Point defects in crystals that contain mercury: substitution energy, distance to the site's neighbours and change in volume per atom

The table lists the substitution energy, distance to the site's neighbours and change in volume per atom of 6 point defects in crystals that contain mercury, as calculated with PBE+D3(BJ) in VASP.

```
crystal    crystal structure                                                                 defect  substitution energy (eV)  mean distance to neighbours (Å)  change in volume (%)
Hg3TeS2                   C2                                             Br-doped, cell of 24 atoms                      0.21                             2.83                 1.170
CdHgI2Br2              P-4m2                                              S-doped, cell of 24 atoms                      1.96                             2.49                -2.406
CdHgBr4                P-4m2      Ag-doped, +2% biaxial strain in the (001) plane, cell of 24 atoms                      2.52                             2.63                -1.216
HgS                   P3_221                                             Se-doped, cell of 24 atoms                      0.13                             2.52                 0.834
HgO                   P3_221  Cl-doped, −0.75% biaxial strain in the (0001) plane, cell of 24 atoms                      0.70                             2.53                 1.999
CdHgI4                 P-4m2                                             Te-doped, cell of 24 atoms                      1.90                             2.78                -1.125
```

The substitution energy ranges from 0.13 eV for Se-doped HgS to 2.52 eV for Ag-doped CdHgBr4. Where the substitution energy is higher, the change in volume per atom is, as a rule, smaller. Against this trend, the change in volume per atom of Cl-doped HgO (1.999 %) is larger than that of Se-doped HgS (0.834 %), even though the substitution energy of Cl-doped HgO (0.70 eV) is higher than that of Se-doped HgS (0.13 eV). When the 3 crystals that contain cadmium are taken separately, their mean substitution energy is 2.13 eV, against 0.35 eV for all others. The defects are taken as neutral, and their energies refer to atoms exchanged with the pure elements.